### Density, formation energy and volume per atom: crystals that contain carbon

This table holds calculated density, formation energy and volume per atom for 12 crystals that contain carbon. The method is PBEsol, and the program is VASP. The mean atomic mass is not a calculated result. It follows from the formula.

| crystal | structure | density (g/cm³) | formation energy (eV/atom) | volume per atom (Å³) | mean atomic mass (u) |
|---|---|---|---|---|---|
| Sn2PbC3 | P3m1 | 7.973 | 1.00 | 16.7 | 80 |
| W3C | Pnma | 18.172 | 0.10 | 12.9 | 141 |
| Si4PbC5 | I-4 | 5.464 | 0.12 | 11.5 | 38 |
| HfNb5C3N3 | Cm | 9.100 | -1.04 | 11.0 | 60 |
| Zr2NbSiC4 | P3m1 | 5.189 | -0.02 | 14.1 | 44 |
| Cr3Al2WC2 | P3m1 | 7.592 | -0.18 | 11.4 | 52 |
| Ti2MnCN2 | P3m1 | 5.856 | -1.17 | 9.0 | 32 |
| NbC | WC type | 7.685 | -0.21 | 11.3 | 52 |
| ZrNbC2 | P-3m1 | 6.933 | -0.30 | 12.5 | 52 |
| ScNbInC | P-6m2 | 6.702 | -0.61 | 16.4 | 66 |
| Hf2TiCN2 | Pm | 11.210 | -1.67 | 11.0 | 74 |
| BPC2 | Pmm2 | 3.319 | 0.19 | 8.2 | 16 |

The density ranges from 3.319 g/cm³ for BPC2 up to 18.172 g/cm³ for W3C. Crystals with a higher mean atomic mass mostly have a higher density too. NbC and ScNbInC are one counterexample. The mean atomic mass of ScNbInC (66 u) is higher than that of NbC (52 u), but the density of ScNbInC (6.702 g/cm³) is lower than that of NbC (7.685 g/cm³). Heavier atoms would raise the density of ScNbInC, but they are spread out more, 16.4 Å³ per atom against 11.3 Å³ for NbC. Since density is mean atomic mass over volume per atom, ScNbInC ends up the less dense crystal. Another pair that does not fit is Zr2NbSiC4 and Ti2MnCN2. With 44 u against 32 u, Zr2NbSiC4 has the higher mean atomic mass. Its density, however, is lower: 5.189 g/cm³ for Zr2NbSiC4 against 5.856 g/cm³ for Ti2MnCN2. Zr2NbSiC4 is less dense than Ti2MnCN2 despite its heavier atoms. The whole effect comes from the volume per atom, 14.1 Å³ for Zr2NbSiC4 and 9.0 Å³ for Ti2MnCN2, because density is mean atomic mass over that volume.